**Table of formation energy, mean nearest-neighbour distance and band gap for crystals that contain gallium**

The table lists the formation energy, mean nearest-neighbour distance and band gap of 12 crystals that contain gallium, calculated with WC in GPAW. Unlike the other columns, the mean atomic mass was derived from the chemical formula rather than from the calculations.

\begin{tabular}{lrrrr}
\hline
crystal & mean atomic mass (u) & formation energy (eV/atom) & mean nearest-neighbour distance (Å) & band gap (eV) \\
\hline
LiGaS2 (I-42d) & 35.20 & -1.0336 & 2.3287 & 2.9 \\
ScGaN2 (P4/mmm) & 35.67 & -1.0327 & 2.1841 & 0.0 \\
GaInCdSe4 (P222) & 87.55 & -0.5538 & 2.4928 & 0.8 \\
Ga2TeSe2 (I4\_1md) & 85.00 & -0.4747 & 2.4596 & 1.6 \\
Cr3GaN (Pm-3m) & 47.94 & -0.3334 & 2.0516 & 0.0 \\
Ga4As3P (Amm2) & 66.83 & -0.3214 & 2.4211 & 0.6 \\
GaInB2N4 (P-42m) & 32.77 & -0.2808 & 1.7454 & 1.8 \\
GaCo3N (Pm-3m) & 52.11 & -0.2134 & 2.0108 & 0.0 \\
AlGa2Sb2As (P3m1) & 80.81 & -0.1741 & 2.5565 & 0.0 \\
GaCu7 (Fm-3m) & 64.32 & -0.0589 & 2.5611 & 0.0 \\
AlGaB2As4 (P-42m) & 52.25 & -0.0014 & 2.2144 & 0.6 \\
GaCd3N (Pm-3m) & 84.19 & 0.4954 & 2.4610 & 0.0 \\
\hline
\end{tabular}

Of the crystals in the table, GaCu7 had the largest mean nearest-neighbour distance (2.5611 Å) and GaInB2N4 the smallest mean nearest-neighbour distance (1.7454 Å). In most cases, a higher mean atomic mass was accompanied by a larger mean nearest-neighbour distance.

Compared with GaCu7, Ga2TeSe2 had a higher mean atomic mass (85.00 u against 64.32 u) but a smaller mean nearest-neighbour distance (2.4596 Å against 2.5611 Å), contrary to the trend. An additional deviation was observed between GaCo3N and LiGaS2. Compared with LiGaS2, GaCo3N showed a higher mean atomic mass (52.11 u against 35.20 u), while its mean nearest-neighbour distance was smaller (2.0108 Å against 2.3287 Å). As is usual for WC, the calculated band gaps were expected to be smaller than measured ones.